Results for lattice parameter b and lattice parameter a of crystals of space group Ama2 that contain arsenic

For 14 crystals of space group Ama2 that contain arsenic, the lattice parameter b and lattice parameter a were calculated with PBEsol using VASP, and the values are given below.

| crystal | b (Å) | a (Å) |
|---|---|---|
| ZnSnAs2 | 8.27 | 8.29 |
| CuAg2AsSe4 | 8.19 | 9.12 |
| Zn2GeSnAs4 | 8.11 | 8.16 |
| MgGeSbAs | 8.64 | 8.78 |
| MgZnSn2As4 | 8.38 | 8.41 |
| Zn2SnPbAs4 | 8.33 | 8.32 |
| Zn2SiSnAs4 | 8.07 | 8.10 |
| ZnBePb2As4 | 8.19 | 8.18 |
| Zn2SnPbSb2As2 | 8.63 | 8.60 |
| In2AsP | 8.47 | 8.47 |
| Cd2SiSnAs4 | 8.45 | 8.47 |
| Ga4As2PN | 7.54 | 7.54 |
| MgGa2SiAs4 | 8.03 | 7.99 |
| Al2Ga2SbAs2P | 8.11 | 8.11 |

Of all entries, CuAg2AsSe4 has the largest lattice parameter a, at 9.12 Å, while Ga4As2PN has the smallest, at 7.54 Å. Crystals with a larger lattice parameter b tend to have a larger lattice parameter a as well. An exception is found in MgZnSn2As4 and CuAg2AsSe4: the lattice parameter b of MgZnSn2As4 is larger (8.38 Å against 8.19 Å), yet its lattice parameter a is smaller (8.41 Å against 9.12 Å). The 3 crystals that contain gallium have a mean lattice parameter a of 7.88 Å. For the others, the mean is 8.45 Å.